The following table gives calculated values for 12 crystals that contain barium. The mean nearest-neighbour distance and band gap were computed with PBE, and all runs were performed with CP2K 2026.2.

```
crystal                mean nearest-neighbour distance (Å)  band gap (eV)
Ba2ZnSb2 (Ibam)                                     3.0616           0.23
BaCaZr2O6 (Cmmm)                                    2.2289           3.10
BaNb2Al2Pb3O12 (I4mm)                               2.1237           0.99
BaSrZrSnO6 (Pmm2)                                   2.2551           2.80
Ba6LiSc (P-6m2)                                     4.0692           0.00
BaSr3Pb4 (Cm)                                       3.3627           0.00
BaHfGe2Cl (Cc)                                      2.7400           0.00
Ba3SiSe (Pm-3m)                                     3.3395           0.00
BaCu (P6_3/mmc)                                     2.9668           0.00
Ba3Sc2S6 (I4/mmm)                                   2.6672           1.16
Ba3GeSnB6O16 (P1)                                   1.6240           3.23
K2Ba3Sr2Ca (R3m)                                    4.1999           0.00
```

Among all entries, the mean nearest-neighbour distance is largest for K2Ba3Sr2Ca, with 4.1999 Å, and smallest for Ba3GeSnB6O16, with 1.6240 Å. Where the mean nearest-neighbour distance is larger, the band gap is usually smaller. One departure from the trend concerns Ba2ZnSb2 and BaHfGe2Cl. With a mean nearest-neighbour distance of 3.0616 Å, Ba2ZnSb2 lies above BaHfGe2Cl at 2.7400 Å, but its band gap, 0.23 eV, is larger than that of BaHfGe2Cl, 0.00 eV.